# Calculated values of outward shift of the neighbours, defect formation energy and maximum shift of a host atom across point defects in crystals that contain tellurium

The table lists the outward shift of the neighbours, defect formation energy and maximum shift of a host atom of 13 point defects in crystals that contain tellurium. We calculate all values with PBE+D3(BJ) in GPAW.

<table>
<tr><th>crystal</th><th>crystal structure</th><th>defect</th><th>mean outward shift of neighbours (Å)</th><th>defect formation energy (eV)</th><th>max. shift of a host atom (Å)</th></tr>
<tr><td>WMo3Te2Se6</td><td>P3m1</td><td>W-on-Mo antisite (site 1 of 3), cell of 36 atoms</td><td>0.005</td><td>0.48</td><td>0.006</td></tr>
<tr><td>Nb2TeSe3</td><td>P3m1</td><td>Te-on-Se antisite (site 2 of 3), +1% biaxial strain in the (0001) plane, cell of 24 atoms</td><td>0.112</td><td>0.57</td><td>0.124</td></tr>
<tr><td>HfTe2</td><td>CdI2 type</td><td>Te vacancy, cell of 26 atoms</td><td>0.280</td><td>1.82</td><td>0.284</td></tr>
<tr><td>Ga4TeSeS2</td><td>P3m1</td><td>S vacancy (site 1 of 2), cell of 31 atoms</td><td>-0.133</td><td>3.35</td><td>0.133</td></tr>
<tr><td>GaTe</td><td>P6_3/mmc</td><td>Te vacancy, cell of 31 atoms</td><td>-0.297</td><td>2.68</td><td>0.308</td></tr>
<tr><td>W3MoTe8</td><td>Pm</td><td>Te vacancy (site 8 of 8), cell of 23 atoms</td><td>0.085</td><td>2.51</td><td>0.291</td></tr>
<tr><td>ZnSiGe2Te2</td><td>R3m</td><td>Te-on-Zn antisite, cell of 24 atoms</td><td>0.363</td><td>1.13</td><td>1.572</td></tr>
<tr><td>HfTeS</td><td>P-6m2</td><td>Te-on-S antisite, cell of 24 atoms</td><td>0.130</td><td>1.21</td><td>0.157</td></tr>
<tr><td>WMoTe2S2</td><td>P3m1</td><td>Mo-on-W antisite, cell of 24 atoms</td><td>-0.002</td><td>-0.43</td><td>0.012</td></tr>
<tr><td>Ga4TeSe3</td><td>P3m1</td><td>Te vacancy, cell of 31 atoms</td><td>-0.314</td><td>1.95</td><td>0.335</td></tr>
<tr><td>Ga4TeSe2S</td><td>P3m1</td><td>Ga vacancy (site 2 of 4), cell of 31 atoms</td><td>-0.216</td><td>1.16</td><td>1.574</td></tr>
<tr><td>Ga4Te3Se</td><td>P3m1</td><td>Te-on-Se antisite, cell of 32 atoms</td><td>0.082</td><td>0.37</td><td>0.082</td></tr>
<tr><td>TiTeS</td><td>P3m1</td><td>Te-on-Ti antisite, cell of 27 atoms</td><td>0.193</td><td>4.30</td><td>0.198</td></tr>
</table>

- The outward shift of the neighbours ranges from -0.314 Å for the Te vacancy in Ga4TeSe3 to 0.363 Å for the Te-on-Zn antisite in ZnSiGe2Te2.
- In this set, the outward shift of the neighbours does not follow the defect formation energy in any evident way.
- Averaged over the 5 crystals that contain gallium, the outward shift of the neighbours is -0.176 Å. The other crystals give a mean of 0.146 Å.

All defects are neutral, and their energies refer to atoms exchanged with the pure elements.